The minimum direct gaps of 13 crystals of four elements were calculated with r2SCAN, using GPAW, and are collected in the table. The geometries used here come from relaxations with PBEsol. The mean atomic mass column is obtained from the formula, not from the calculations.

\begin{tabular}{lrrr}
\hline
crystal & structure & mean atomic mass (u) & minimum direct gap (eV) \\
\hline
KMgHBr2 & Pmmm & 44.8 & 5.1 \\
Al2SbAs2P & Cm & 59.4 & 1.0 \\
Mg3HgTe3S & P3m1 & 86.0 & 1.1 \\
AlInAu2S4 & P222\_1 & 83.0 & 1.1 \\
AlGa2AsP2 & I-4m2 & 50.5 & 1.8 \\
NaPTeSe & R3m & 65.1 & 1.2 \\
Zn2CdSnO4 & Pm & 53.2 & 1.5 \\
MgTiAs2S6 & R3 & 41.4 & 1.3 \\
In2Ag2Te3S & C2 & 107.5 & 0.6 \\
YAl4BN6 & P3m1 & 24.3 & 2.4 \\
LuAl2GaO6 & R3 & 39.5 & 4.8 \\
SrLi4Se2Br2 & P4/mmm & 48.1 & 3.1 \\
Ba3Ti2SnO9 & Cmmm & 51.4 & 2.8 \\
\hline
\end{tabular}

The mean atomic mass tends to fall as the minimum direct gap rises. The tendency does not hold for Ba3Ti2SnO9 and MgTiAs2S6. Although Ba3Ti2SnO9 has the larger minimum direct gap of the two (2.8 eV, 1.3 eV), its mean atomic mass of 51.4 u is higher than the 41.4 u of MgTiAs2S6. The extremes of minimum direct gap are KMgHBr2 with 5.1 eV and In2Ag2Te3S with 0.6 eV. For the 4 crystals that contain sulfur, the mean minimum direct gap is 1.0 eV. The remaining crystals give 2.6 eV.